## Table: minimum direct gap, electronic permittivity and minimum optical phonon frequency of crystals of space group R-3

This table holds minimum direct gap, electronic permittivity and minimum optical phonon frequency of 11 crystals of space group R-3, each computed with PBE using Quantum ESPRESSO.

| crystal | minimum direct gap (eV) | electronic relative permittivity | min. optical phonon at Γ (cm⁻¹) |
|---|---|---|---|
| AlGaF6 | 5.757 | 2.11 | 97 |
| KAsF6 | 5.089 | 1.79 | 46 |
| RbAsF6 | 5.057 | 1.83 | 40 |
| NaAsF6 | 4.849 | 1.82 | 51 |
| LiAsF6 | 4.736 | 2.00 | 67 |
| TiZnO3 | 3.103 | 5.77 | 125 |
| NaSbO3 | 2.760 | 3.36 | 143 |
| CaPtF6 | 2.539 | 2.40 | 82 |
| Li8PbO6 | 2.489 | 3.71 | 164 |
| WTeO6 | 2.119 | 6.29 | 163 |
| CaPdF6 | 2.019 | 2.61 | 89 |

As a rule, though not without exceptions, a crystal with a higher electronic permittivity also has a higher minimum optical phonon frequency. Not every pair follows this. For RbAsF6 the electronic permittivity is 1.83, for KAsF6 it is 1.79, yet the minimum optical phonon frequency of RbAsF6, at 40 cm⁻¹, is lower than the 46 cm⁻¹ of KAsF6. Along LiAsF6 67 cm⁻¹, NaAsF6 51 cm⁻¹, KAsF6 46 cm⁻¹, RbAsF6 40 cm⁻¹, one element moves down its group and the minimum optical phonon frequency falls at each step.